This table gives the transverse speed of sound and Young's modulus of 9 crystals that contain hafnium. The figures were calculated, using SevenNet-l3i5 within SevenNet 0.13.0.

| crystal | structure | transverse speed of sound (km/s) | Young's modulus (GPa) |
|---|---|---|---|
| HfTiN2 | P4/mmm | 3.67 | 341 |
| Hf5CN4 | R-3m | 3.07 | 326 |
| ScHfN2 | P4/nmm | 3.72 | 318 |
| HfTiV2O8 | Immm | 3.95 | 237 |
| SrHf2PbO6 | P4/mmm | 3.17 | 223 |
| Hf2TiRuO8 | P2 | 2.84 | 166 |
| HfFeNiSi2 | Cccm | 2.65 | 162 |
| Zr2HfNbO8 | Amm2 | 2.31 | 104 |
| ZrHfGe2O8 | Pm | 2.13 | 78 |

The highest transverse speed of sound in the table belongs to HfTiV2O8, at 3.95 km/s, and the lowest to ZrHfGe2O8, at 2.13 km/s. The transverse speed of sound and the Young's modulus tend to rise together: a higher transverse speed of sound mostly goes with a higher Young's modulus. The trend does not hold for HfTiV2O8 and HfTiN2. Although the transverse speed of sound of HfTiV2O8 is higher (3.95 km/s against 3.67 km/s), its Young's modulus of 237 GPa is lower than the 341 GPa of HfTiN2. Averaged over the 3 crystals that contain titanium, the transverse speed of sound is 3.49 km/s. For the remaining crystals it is 2.84 km/s.